# Values of Fermi velocity and density of states near the Fermi level in a set of crystals of two elements

All entries in the table come from r2SCAN calculations in GPAW and give the Fermi velocity and density of states near the Fermi level of 13 crystals of two elements. The structures had been relaxed with r2SCAN+D3(BJ) before these calculations.

| crystal | structure | mean Fermi velocity (×10⁵ m/s) | DOS within 0.2 eV of the Fermi level (states/eV per atom) |
|---|---|---|---|
| AsS | wurtzite | 3.9 | 0.78 |
| VS2 | CdI2 type | 3.1 | 0.73 |
| AsS | zinc blende | 7.3 | 0.60 |
| AsS | rock salt | 12.1 | 0.59 |
| SnTe2 | R-3m | 5.0 | 0.53 |
| TaS2 | R-3m | 5.3 | 0.51 |
| AsS | NiAs type | 9.6 | 0.43 |
| TiTe2 | CdI2 type | 4.0 | 0.42 |
| GeC | rock salt | 7.1 | 0.39 |
| GeC | WC type | 10.6 | 0.34 |
| TiSe2 | CdI2 type | 3.2 | 0.23 |
| GeC | NiAs type | 6.8 | 0.22 |
| HfTe2 | CdI2 type | 3.7 | 0.16 |

The table shows no clear relation between Fermi velocity and density of states near the Fermi level. The mean density of states near the Fermi level is 0.61 states/eV per atom among the 6 crystals that contain sulfur and 0.33 states/eV per atom among the rest.